## Point defects in crystals that contain cadmium: change in volume per atom and density of states near the Fermi level

The table we put together listed the change in volume per atom and density of states near the Fermi level of 6 point defects in crystals that contain cadmium, all calculated with PBE in VASP.

```
crystal     crystal structure                      defect  change in volume (%)  DOS within 0.4 eV of the Fermi level (states/eV per atom)
Be4CdAu3                   R3                      25% Zn                  8.35                                                       0.23
Zn5Cd                   P-6m2  In-doped, cell of 24 atoms                  3.65                                                       0.32
CdPt5As                P4/mmm  Pb-doped, cell of 28 atoms                  2.79                                                       0.50
Li4In2CdPd                R3m  Mg-doped, cell of 32 atoms                  0.24                                                       0.35
CdPd5Se                P4/mmm                      20% Pt                  0.21                                                       0.38
CdFeO2                   R-3m                     12.5% N                 -0.05                                                       0.57
```

When we lined up change in volume per atom against density of states near the Fermi level, the crystals with a larger change in volume per atom mostly had a lower density of states near the Fermi level, though not in every case. Take Pb-doped CdPt5As and Mg-doped Li4In2CdPd. Pb-doped CdPt5As had a larger change in volume per atom (2.79 % vs. 0.24 %) but a higher density of states near the Fermi level (0.50 states/eV per atom vs. 0.35 states/eV per atom), which went against the trend. For change in volume per atom, the range ran from -0.05 % for CdFeO2 with 12.5% N up to 8.35 % for Be4CdAu3 with 25% Zn.